Calculated birefringence and estimated Vickers hardness of crystals that contain carbon

In the table, calculated values of the birefringence and estimated Vickers hardness are given for 13 crystals that contain carbon. The calculations were performed with VASP at the PBEsol level.

| crystal | structure | birefringence, extraordinary less ordinary index | estimated Vickers hardness (GPa) |
|---|---|---|---|
| Si7SnC8 | F-43m | 0.0000 | 24.6 |
| Si3GeC4 | P-43m | 0.0000 | 26.6 |
| Si5CN8 | F-43m | 0.0000 | 33.1 |
| Si7GeC8 | F-43m | 0.0000 | 27.4 |
| SnC | zinc blende | 0.0000 | 13.2 |
| Si4SnC5 | I-4 | 0.0140 | 24.1 |
| SiC | P3m1 | 0.0429 | 28.1 |
| Si2GeC3 | P6_3mc | 0.0528 | 26.3 |
| SiGe5C6 | P31m | 0.0578 | 24.0 |
| SiC | P6_3mc | 0.0594 | 28.2 |
| GeC | wurtzite | 0.0602 | 23.3 |
| SiC | wurtzite | 0.0707 | 27.9 |
| Si4SnC5 | P3m1 | 0.1040 | 22.8 |

A pair with closely matching estimated Vickers hardnesses is formed by Si3GeC4 (26.6 GPa) and Si2GeC3 (26.3 GPa). Their birefringences are nevertheless clearly apart, at 0.0000 and 0.0528. For the crystals listed, the birefringence does not follow the estimated Vickers hardness in any evident way.